## Calculated surface energy, ionisation energy and minimum direct gap of films that contain selenium

Below, 20 films that contain selenium are compared by their surface energy, ionisation energy and minimum direct gap. Every entry is a calculated result, obtained with PBEsol in Quantum ESPRESSO.

| crystal | crystal structure | film | surface energy (J/m²) | ionisation energy (eV) | minimum direct gap (eV) |
|---|---|---|---|---|---|
| PbSe(001) | rock salt | 6.1 Å | 0.2 | 4.385 | 1.1 |
| Pb6SeS5(10-10) | P-3m1 | 3.6 Å | 0.5 | 4.544 | 1.0 |
| Ge2SnSe2S(11-20) | P3m1 | 5.9 Å | 0.4 | 4.587 | 0.7 |
| Pb5Se2S3(11-20) | R-3m | 8.5 Å | 0.4 | 4.653 | 1.2 |
| Sn2Pb3Se4S(11-20) | R3m | 4.2 Å | 0.3 | 4.673 | 1.3 |
| GeSe(11-20) | R3m | 15.7 Å | 0.4 | 4.793 | 0.6 |
| OsSe2(001) | Pa-3 | 8.9 Å | 1.4 | 4.804 | 0.3 |
| Hg5TeSe4(100) | I-4m2 | 6.6 Å | 0.2 | 5.114 | 0.5 |
| Hg3SeS2(010) | Cm | 12.6 Å | 0.2 | 5.370 | 0.3 |
| Cd5TeSe2S2(100) | I-4m2 | 4.3 Å | 0.3 | 5.382 | 1.6 |
| Zn3CdHgSe5(100) | Imm2 | 8.2 Å | 0.3 | 5.436 | 1.2 |
| GaTlSe2(100) | I4/mcm | 11.9 Å | 0.2 | 5.581 | 0.6 |
| Zn4Te2SeS(11-20) | P3m1 | 6.1 Å | 0.3 | 5.619 | 2.2 |
| ZnSe(10-10) | wurtzite | 3.4 Å | 0.3 | 5.723 | 2.3 |
| Zn4CdSe4S(100) | Imm2 | 6.0 Å | 0.4 | 5.724 | 1.9 |
| Be3HgSe2S2(11-20) | R3m | 5.5 Å | 0.3 | 5.740 | 1.5 |
| Cd5TeSeS3(11-20) | R3m | 4.2 Å | 0.3 | 5.750 | 2.0 |
| Zn2HgSeS2(100) | Imm2 | 3.9 Å | 0.3 | 5.803 | 2.0 |
| Cd2SeS(11-20) | P3m1 | 10.5 Å | 0.3 | 5.859 | 1.5 |
| MgZnSe2(11-20) | R3m | 4.1 Å | 0.4 | 6.112 | 2.7 |

The ionisation energy and the minimum direct gap tend to increase together. The tendency does not hold for Hg3SeS2(010) and PbSe(001): Hg3SeS2(010) has the higher ionisation energy, 5.370 eV against 4.385 eV, but a smaller minimum direct gap, 0.3 eV against 1.1 eV. The 4 crystals that contain lead have a mean ionisation energy of 4.564 eV. For the others, the mean is 5.462 eV. The ionisation energy ranges from 4.385 eV for PbSe(001) to 6.112 eV for MgZnSe2(11-20).